# Table of crystals that contain titanium with computed mean nearest-neighbour distance, density and formation energy

We computed mean nearest-neighbour distance, density and formation energy with r2SCAN in the unnamed code for 12 crystals that contain titanium, and the table gives the results.

```
crystal,structure,mean nearest-neighbour distance (Å),density (g/cm³),formation energy (eV/atom)
Zr4Ti4Ag3Hg,I4mm,2.8675,7.7,-0.08
HfTi2Te3,P-62c,2.8214,8.2,-0.72
TiAl3,P4/mmm,2.7800,3.3,-0.18
HfTiAl4,F-43m,2.7441,5.6,-0.45
La2Ti3AuSi4,P-4m2,2.6939,6.2,-0.73
Ti4NiRh5,P4/mmm,2.6107,8.9,-0.70
TiInP2,P4/mmm,2.5957,5.0,-0.46
TiTa2C3,I4/mmm,2.1729,11.4,-0.90
HfTi2MoN4,P4mm,2.1048,8.6,-1.48
HfTi2Pb3O9,Cm,2.0098,8.7,-2.61
ZrTi3O8,P2,1.8905,4.7,-3.41
HfTiV2O8,Cm,1.8534,5.3,-3.05
```

As a rule, crystals with a higher formation energy here also have a larger mean nearest-neighbour distance, though not every pair follows it. The tendency does not hold for HfTiAl4 compared with HfTi2Te3. Although the formation energy of HfTiAl4 is higher, at -0.45 eV/atom against -0.72 eV/atom, its mean nearest-neighbour distance of 2.7441 Å is smaller than the 2.8214 Å of HfTi2Te3. Of all entries, Zr4Ti4Ag3Hg has the largest mean nearest-neighbour distance, at 2.8675 Å, and HfTiV2O8 the smallest, at 1.8534 Å.